# Computed values of lattice parameter a, density and maximum zone-centre phonon frequency without LO shift across crystals of space group P2_13 that contain silicon

The table below lists the lattice parameter a, density and maximum zone-centre phonon frequency without LO shift of 6 crystals of space group P2_13 that contain silicon, calculated with SevenNet-0 in SevenNet.

```
crystal  a (Å)  density (g/cm³)  max. phonon at Γ, no LO shift (cm⁻¹)
CoSi     4.434              6.6                                   420
FeSi     4.448              6.3                                   397
RuSi     4.698              8.3                                   304
IrSi     4.785             13.4                                   281
PtSi     4.948             12.2                                   260
PdSi     4.870              7.7                                   237
```

Crystals with a larger lattice parameter a tend to have a higher density as well, although the relation is not strict. One departure from the trend concerns FeSi and CoSi. With a lattice parameter a of 4.448 Å, FeSi lies above CoSi at 4.434 Å, but its density, 6.3 g/cm³, is lower than that of CoSi, 6.6 g/cm³. At the two ends of the range in density are FeSi, with 6.3 g/cm³, and IrSi, with 13.4 g/cm³.